Computed Young's modulus and formation energy of selected crystals that contain phosphorus

The Young's modulus and formation energy in this table were calculated for 16 crystals that contain phosphorus with SevenNet-l3i5. The calculations were run in SevenNet.

```
crystal     structure  Young's modulus (GPa)  formation energy (eV/atom)
Ta2NbP3         P-62m                 304.46                     −0.9780
AlGa5P5N           Cm                 101.17                     −0.3835
Al5GaPN5           Cm                 197.19                     −0.9985
Gd2PSe           R-3m                 103.04                     −1.8432
Sc4PClO4         C2/m                  84.62                     −2.8580
Al6As5P          P3m1                  84.48                     −0.5270
In4AsP3          P3m1                  76.19                     −0.2209
Nb6AsP5          Imm2                 248.82                     −0.9439
MnNiP2          P-3m1                 117.56                     −0.4726
In3SbP2         I-4m2                  60.99                     −0.1677
Al2AsP          F-43m                  92.64                     −0.5719
Ga6As5P          P3m1                  79.68                     −0.3574
Al4SbAs2P        P3m1                  76.00                     −0.4170
In6Sb3As2P       P31m                  44.67                     −0.1602
In6As5P          P3m1                  59.68                     −0.2299
BaSrHgP2       Cmc2_1                  49.66                     −0.8651
```

The Young's modulus and the formation energy tend to move in opposite directions: a higher Young's modulus usually comes with a lower formation energy. For AlGa5P5N (Young's modulus 101.17 GPa, formation energy −0.3835 eV/atom) and BaSrHgP2 (Young's modulus 49.66 GPa, formation energy −0.8651 eV/atom), the tendency fails: the higher Young's modulus belongs to AlGa5P5N, yet its formation energy is higher. The tendency is broken again by Nb6AsP5 and Sc4PClO4. With 248.82 GPa, the Young's modulus of Nb6AsP5 is higher than the 84.62 GPa of Sc4PClO4, whereas its formation energy is higher, at −0.9439 eV/atom compared with −2.8580 eV/atom. Of all entries, In6Sb3As2P has the lowest Young's modulus at 44.67 GPa, and Ta2NbP3 the highest at 304.46 GPa.